## Mean nearest-neighbour distance and surface energy for films with (11-20) faces

This table holds calculated mean nearest-neighbour distance and surface energy of 19 films with (11-20) faces. Method: PET-OMat-S, program: UPET.

```
crystal,crystal structure,film,mean nearest-neighbour distance (Å),surface energy (J/m²)
ZrHfC2(11-20),R-3m,5.0 Å,2.25,3.3
NiRu(11-20),R-3m,6.6 Å,2.48,2.4
AlN(11-20),wurtzite,9.4 Å,1.85,2.3
CoPt(11-20),WC type,8.0 Å,2.59,2.2
TaSi2C3(11-20),P3m1,7.9 Å,1.88,2.1
ZrV2CN2(11-20),P3m1,6.1 Å,1.97,2.0
Ti(11-20),hcp,4.4 Å,2.71,1.8
Pt(11-20),hcp,8.3 Å,2.64,1.7
ZrTiGe2(11-20),P-6m2,4.0 Å,2.62,1.6
AlGaIn2N4(11-20),P3m1,8.4 Å,1.95,1.3
Al2Cu(11-20),CdI2 type,5.7 Å,2.49,1.1
Mg3P2(11-20),P-3m1,12.4 Å,2.57,0.8
AlP(11-20),wurtzite,13.5 Å,2.35,0.8
CdSiTeC(11-20),R3m,5.8 Å,2.07,0.4
Mg2AsI(11-20),P3m1,8.2 Å,2.67,0.4
MgZn3Se2S2(11-20),P3m1,6.0 Å,2.37,0.3
Cd2TeSe(11-20),P3m1,9.1 Å,2.69,0.2
AlInSbN(11-20),P3m1,3.9 Å,2.08,0.1
B2PN(11-20),P3m1,5.8 Å,1.57,-0.5
```

Of all crystals here, Ti(11-20) has the largest mean nearest-neighbour distance and B2PN(11-20) the smallest. The surface energy does not follow the mean nearest-neighbour distance in any clear way here. Ti(11-20) and Cd2TeSe(11-20) match in mean nearest-neighbour distance (2.71 Å against 2.69 Å) but not in surface energy (1.8 J/m² against 0.2 J/m²).